**Crystals that contain niobium: volume per atom, elastic constant C44, elastic constant C33 and elastic constant C11**

Each of the 9 crystals that contain niobium in the table has its volume per atom, elastic constant C44, elastic constant C33 and elastic constant C11 listed, as calculated with PBEsol in the unnamed plane-wave code.

```
crystal             volume per atom (Å³)  C44 (GPa)  C33 (GPa)  C11 (GPa)
Nb2V2CN3 (P3m1)                     9.69      235.2        820      538.0
NbN (I4_1md)                       10.66      226.7        653      731.7
Ta2Nb3MoC6 (P3m1)                  10.84      262.6        568      616.4
HfNbCN (P4/mmm)                    11.24      147.1        608      564.0
Sr2ScNbO6 (P4/mmm)                 13.14       65.0        305      343.4
Nb3Co2Cu (P4/mmm)                  13.90       99.8        283      303.9
Nb4Cu3 (P6/mmm)                    14.87       71.2        376      284.2
TiNbAl5W (P4/mmm)                  15.64       93.3        207      187.8
NbPtMo2 (P4/mmm)                   15.67      129.6        298      315.9
```

There is a tendency for the elastic constant C33 to be lower in crystals whose volume per atom is larger. HfNbCN and Ta2Nb3MoC6 go against this. The volume per atom is 11.24 Å³ for HfNbCN and 10.84 Å³ for Ta2Nb3MoC6, while the elastic constant C33 is 608 GPa for HfNbCN and 568 GPa for Ta2Nb3MoC6, so HfNbCN has the higher elastic constant C33 despite its larger volume per atom. A mean volume per atom of 10.53 Å³ holds for the 3 crystals that contain nitrogen, compared with 14.01 Å³ for the others.